This report covers 13 films with (010) faces that contain phosphorus. Their surface energy, mean nearest-neighbour distance, band gap and work function were obtained from PBE calculations carried out in VASP 6.6.1 and are given in the following table.

```
crystal,crystal structure,film,surface energy (J/m²),mean nearest-neighbour distance (Å),band gap (eV),work function (eV)
ZrP2(010),Pnma,3.5 Å,1.03,2.353,0.0,4.483
Ru2AsP(010),Pmc2_1,13.0 Å,1.86,2.293,0.0,4.161
Cs2ZrAsP(010),Immm,10.7 Å,0.23,2.946,0.0,2.834
Ni3P2Cl2(010),C2/m,6.3 Å,0.27,2.193,0.0,5.522
Ni2PI(010),Cm,7.4 Å,0.25,2.222,0.0,5.031
HfMoP2(010),Imm2,6.8 Å,2.02,2.503,0.0,4.590
CoWP(010),Pnma,7.5 Å,2.49,2.293,0.0,4.801
TaNbAsP(010),Imm2,6.9 Å,2.39,2.519,0.0,4.716
Nb2AsP(010),Imm2,5.1 Å,2.47,2.519,0.0,4.391
NbVP2(010),Imm2,4.9 Å,2.64,2.391,0.0,4.583
Zr2NiP(010),P2_1/m,7.3 Å,1.97,2.456,0.0,3.565
CoReP(010),Pnma,5.7 Å,2.28,2.266,0.0,5.079
MoAsP(010),Cmc2_1,11.6 Å,0.95,2.391,0.0,4.736
```

The values of surface energy are bounded by those of NbVP2(010) and Cs2ZrAsP(010), at 2.64 J/m² and 0.23 J/m² respectively. A comparison of mean nearest-neighbour distance and surface energy across the table reveals no clear trend. Taking separately the 3 crystals that contain niobium, one obtains a mean surface energy of 2.50 J/m². The other crystals give a mean of 1.33 J/m².